## Table of density, lattice parameter a and band gap for crystals of space group I-42m that contain tellurium

This table covers 8 crystals of space group I-42m that contain tellurium. Its columns give the density, lattice parameter a and band gap. The numbers come from PBE calculations run in VASP 6.6.1.

| crystal | density (g/cm³) | a (Å) | band gap (eV) |
|---|---|---|---|
| MnCu2SnTe4 | 5.64 | 6.207 | 0.00 |
| CdCu2PbTe4 | 6.19 | 6.366 | 0.00 |
| CdCu2SiTe4 | 5.60 | 6.208 | 0.29 |
| Tl2CdGeTe4 | 6.84 | 8.630 | 0.41 |
| Li3AsTe4 | 4.06 | 6.568 | 0.48 |
| NaMn2InTe4 | 4.53 | 6.628 | 1.09 |
| K2TiHgTe4 | 5.01 | 8.858 | 1.09 |
| Rb3NbTe4 | 3.09 | 7.883 | 1.51 |

A pattern appears when we sort by band gap. As the band gap becomes larger, the density mostly becomes lower. Some crystals may break the pattern. The trend has exceptions, and Tl2CdGeTe4 and MnCu2SnTe4 are one example. Tl2CdGeTe4 has a larger band gap than MnCu2SnTe4 (0.41 eV versus 0.00 eV). Still, the density of Tl2CdGeTe4 is higher (6.84 g/cm³ versus 5.64 g/cm³). Some crystals contain copper. There are 3 of them. On average, their band gap is 0.10 eV. For the others, the average is 0.92 eV.

A measured band gap is usually larger than one calculated with PBE.